We used VASP 6.6.1 with r2SCAN to calculate the change in volume per atom, density of states near the Fermi level and distance to the site's neighbours of 9 point defects in crystals that contain gold. The table shows what came out.

\begin{tabular}{lrrrrr}
\hline
crystal & crystal structure & defect & change in volume (\%) & DOS within 0.4 eV of the Fermi level (states/eV per atom) & mean distance to neighbours (Å) \\
\hline
AuPd & R-3m & Cu-doped, cell of 32 atoms & -1.048 & 0.68 & 2.79 \\
Nb3Au2 & I4/mmm & V-doped, cell of 25 atoms & -0.999 & 0.64 & 3.00 \\
ZrAu2 & I4/mmm & Cd-doped, cell of 27 atoms & 0.695 & 0.54 & 2.95 \\
In2AuSn2 & C222 & 25\% As & -2.704 & 0.39 & 2.80 \\
ScAuSi & P-6m2 & Ag-doped, cell of 24 atoms & 0.129 & 0.38 & 2.51 \\
YAuSn & P6\_3mc & 16.7\% Cd & 1.038 & 0.30 & 3.00 \\
Ag3Au & Cu3Au type & Ga-doped, cell of 32 atoms & -0.104 & 0.26 & 2.89 \\
ZnAu & CsCl type & 12.5\% In & 2.559 & 0.24 & 2.84 \\
MgAuSb & I-4m2 & Te-doped, −2\% biaxial strain in the (001) plane, cell of 24 atoms & 1.287 & 0.19 & 2.90 \\
\hline
\end{tabular}

The largest change in volume per atom we found belongs to ZnAu with 12.5% In, at 2.559 %. The smallest belongs to In2AuSn2 with 25% As, at −2.704 %. Most of the time, the crystals whose change in volume per atom is larger are the ones whose density of states near the Fermi level is lower. This does not hold for V-doped Nb3Au2 and In2AuSn2 with 25% As, though: the change in volume per atom of V-doped Nb3Au2 is larger (−0.999 % compared with −2.704 %), yet its density of states near the Fermi level is higher than that of In2AuSn2 with 25% As (0.64 states/eV per atom compared with 0.39 states/eV per atom).